# Crystals of space group Pm-3m that contain chlorine: calculated lattice parameter a and Debye temperature

The table below lists 11 crystals of space group Pm-3m that contain chlorine together with their lattice parameter a and Debye temperature, all of which were calculated with PET-OMAD-S in UPET.

```
crystal   a (Å)  elastic Debye temperature (K)
Li4H3Cl   4.490                          710.2
KAg3Cl4   5.621                          178.7
RbAg3Cl4  5.727                          169.0
K3AgCl4   6.015                          220.8
K4HCl3    6.162                          251.6
Na4I3Cl   6.256                          178.1
Rb3AgCl4  6.276                          177.2
RbK3Cl4   6.331                          213.8
Cs3KCl4   6.781                          146.2
Rb4ICl3   6.795                          151.8
K4I3Cl    6.857                          143.1
```

Li4H3Cl stands out with a Debye temperature of 710.2 K, the highest in the table, while the Debye temperature of K4I3Cl, at 143.1 K, is the lowest. On the whole, the lattice parameter a and the Debye temperature move in opposite directions: where the lattice parameter a is larger, the Debye temperature is mostly lower, with some exceptions. RbK3Cl4 and RbAg3Cl4 run against this tendency. RbK3Cl4 has the larger lattice parameter a (6.331 Å against 5.727 Å), while its Debye temperature of 213.8 K is higher than the 169.0 K of RbAg3Cl4.